## Crystals that contain rhodium: Fermi velocity and density of states near the Fermi level

Listed below are the Fermi velocity and density of states near the Fermi level of 13 crystals that contain rhodium. All values were obtained from LDA (VWN) calculations in FLEUR. All crystal structures were relaxed beforehand with r2SCAN.

<table>
<tr><th>crystal</th><th>mean Fermi velocity (×10⁵ m/s)</th><th>DOS within 0.2 eV of the Fermi level (states/eV per atom)</th></tr>
<tr><td>TaRh3 (Cu3Au type)</td><td>5.28</td><td>0.541</td></tr>
<tr><td>Ti3Rh (Cu3Au type)</td><td>2.51</td><td>1.867</td></tr>
<tr><td>Al2RhRu (Heusler)</td><td>7.81</td><td>0.302</td></tr>
<tr><td>Al2CuRh (P4mm)</td><td>4.86</td><td>0.418</td></tr>
<tr><td>NbAlRhRu (P4mm)</td><td>4.04</td><td>0.658</td></tr>
<tr><td>Rh2P (antifluorite)</td><td>8.61</td><td>0.317</td></tr>
<tr><td>Al3Rh (Cu3Au type)</td><td>6.49</td><td>0.306</td></tr>
<tr><td>Al3Rh (R-3m)</td><td>5.96</td><td>0.452</td></tr>
<tr><td>AlAgPtRh (Pmmm)</td><td>3.47</td><td>0.786</td></tr>
<tr><td>Rh2Sb (antifluorite)</td><td>6.96</td><td>0.423</td></tr>
<tr><td>Rh2Bi (antifluorite)</td><td>6.12</td><td>0.487</td></tr>
<tr><td>TaAlRhRu (P4mm)</td><td>4.32</td><td>0.603</td></tr>
<tr><td>ThRh (Cmcm)</td><td>5.69</td><td>0.610</td></tr>
</table>

Ti3Rh has the highest density of states near the Fermi level of all entries, 1.867 states/eV per atom, while Al2RhRu has the lowest density of states near the Fermi level, 0.302 states/eV per atom. The density of states near the Fermi level tends to decrease as the Fermi velocity increases: crystals whose Fermi velocity is higher mostly have a lower density of states near the Fermi level. One deviation concerns Rh2Bi and Al2CuRh: with 6.12 ×10⁵ m/s against 4.86 ×10⁵ m/s, Rh2Bi has the higher Fermi velocity, yet its density of states near the Fermi level, 0.487 states/eV per atom, is higher than the 0.418 states/eV per atom of Al2CuRh.